**Calculated band gap, surface energy and work function of films that contain lithium**

Quantum ESPRESSO calculations with PBE give the band gap, surface energy and work function listed here for 14 films that contain lithium.

| crystal | crystal structure | film | band gap (eV) | surface energy (J/m²) | work function (eV) |
|---|---|---|---|---|---|
| LiIn4Cu(100) | I422 | 13.5 Å | 0.0 | 0.502 | 3.8 |
| LiCrSeS(11-20) | R3m | 3.6 Å | 0.0 | 0.486 | 4.8 |
| LiFeAs(100) | P4/nmm | 7.6 Å | 0.0 | 1.105 | 4.1 |
| Li3Mg2(010) | C2/m | 9.6 Å | 0.0 | 0.579 | 3.3 |
| BaLi4N2(110) | I4_1/amd | 5.5 Å | 0.0 | 0.896 | 2.1 |
| Li2Zn(11-20) | R3m | 10.0 Å | 0.0 | 0.411 | 2.8 |
| LiMg2(10-10) | R32 | 4.7 Å | 0.0 | 0.638 | 3.3 |
| Li2CuGe(110) | F-43m | 6.4 Å | 0.0 | 0.898 | 3.9 |
| LiSc2Pt(110) | Heusler | 7.0 Å | 0.0 | 1.239 | 3.6 |
| LiNiP(100) | P4/nmm | 3.7 Å | 0.0 | 0.855 | 4.3 |
| LiCu2P2(100) | I4/mmm | 7.8 Å | 0.0 | 0.678 | 4.2 |
| LiCuPd2(110) | Heusler | 10.6 Å | 0.0 | 1.214 | 4.6 |
| Li2AgP(0001) | P6_3/mmc | 11.5 Å | 0.0 | 0.451 | 2.1 |
| LiInO(110) | P4/mmm | 10.7 Å | 0.0 | 0.373 | 4.0 |

No clear trend links the surface energy to the work function in these crystals. LiSc2Pt(110) has the highest surface energy in the table, 1.239 J/m², and LiInO(110) the lowest, 0.373 J/m². BaLi4N2(110) and Li2CuGe(110) match in surface energy (0.896 J/m² against 0.898 J/m²) but not in work function (2.1 eV against 3.9 eV).